# Calculated Poisson's ratio and minimum optical phonon frequency of crystals of three elements

MACE 0.3.16 calculations with MACE-MPA-0 give the Poisson's ratio and minimum optical phonon frequency listed here for 21 crystals of three elements.

```
crystal          structure  Poisson's ratio  min. optical phonon at Γ (cm⁻¹)
LaAl2C              P6_222             0.43                             58.0
SrHfSe3   cubic perovskite             0.32                            -53.0
TiCo2W              P4/mmm             0.33                            122.8
LiPO2                 R-3m             0.36                           -388.5
CeNi4Ge               Cmmm             0.33                             87.2
HfNb5N6               C2/m             0.35                             48.0
ZrTa5N6               C2/m             0.37                            -81.4
Mg4Zn3O7               R3m             0.28                             66.9
Al2CuRu               P4mm             0.27                             59.5
NiCuSn2               P3m1             0.32                             46.9
Nb7MoN8               Pmm2             0.29                             94.8
NiPtRu2               C2/m             0.30                             90.8
Fe2CoNi              I-4m2             0.39                            158.3
TiCo2Ni             P4/mmm             0.27                            173.9
TaVC2                P-3m1             0.28                            116.2
Cu2PdSn             P2_1/m             0.38                             63.2
MgTeO4                Cmcm             0.24                             89.0
Li6CdCl8             Fm-3m             0.26                             72.0
MnCdO2                R-3m             0.35                            123.4
In5AsP4                R3m             0.32                             36.0
Co3Cu2Ru              Pmmm             0.33                             78.3
```

The highest Poisson's ratio belongs to LaAl2C (0.43), the lowest to MgTeO4 (0.24). The Poisson's ratio does not follow the minimum optical phonon frequency in any clear way here. Imaginary phonon frequencies appear in the table with a minus sign. Their presence means the structure cannot be stable in this form.